Films with (111) faces: surface energy and density of states near the Fermi level from calculation

Listed here are 8 films with (111) faces together with their surface energy and density of states near the Fermi level, which were obtained from PBE calculations in PySCF 2.15.1.

<table>
<tr><th>crystal</th><th>crystal structure</th><th>film</th><th>surface energy (J/m²)</th><th>DOS within 0.2 eV of the Fermi level (states/eV per atom)</th></tr>
<tr><td>Cs2MoCl6(111)</td><td>Fm-3m</td><td>6.1 Å</td><td>0.08</td><td>0.8</td></tr>
<tr><td>In2Au(111)</td><td>antifluorite</td><td>3.9 Å</td><td>0.46</td><td>0.5</td></tr>
<tr><td>La3Sn(111)</td><td>Cu3Au type</td><td>5.8 Å</td><td>0.73</td><td>0.9</td></tr>
<tr><td>Ag(111)</td><td>fcc</td><td>16.8 Å</td><td>0.77</td><td>0.3</td></tr>
<tr><td>TaAg3(111)</td><td>Cu3Au type</td><td>4.8 Å</td><td>0.80</td><td>1.2</td></tr>
<tr><td>Cu(111)</td><td>fcc</td><td>4.2 Å</td><td>1.23</td><td>0.3</td></tr>
<tr><td>Ru(111)</td><td>fcc</td><td>17.6 Å</td><td>2.39</td><td>1.2</td></tr>
<tr><td>W(111)</td><td>bcc</td><td>5.5 Å</td><td>3.61</td><td>0.8</td></tr>
</table>

Of all entries, Cs2MoCl6(111) has the lowest surface energy at 0.08 J/m², whereas W(111) reaches 3.61 J/m², the highest surface energy listed. Within this set, the surface energy does not follow the density of states near the Fermi level in any obvious way.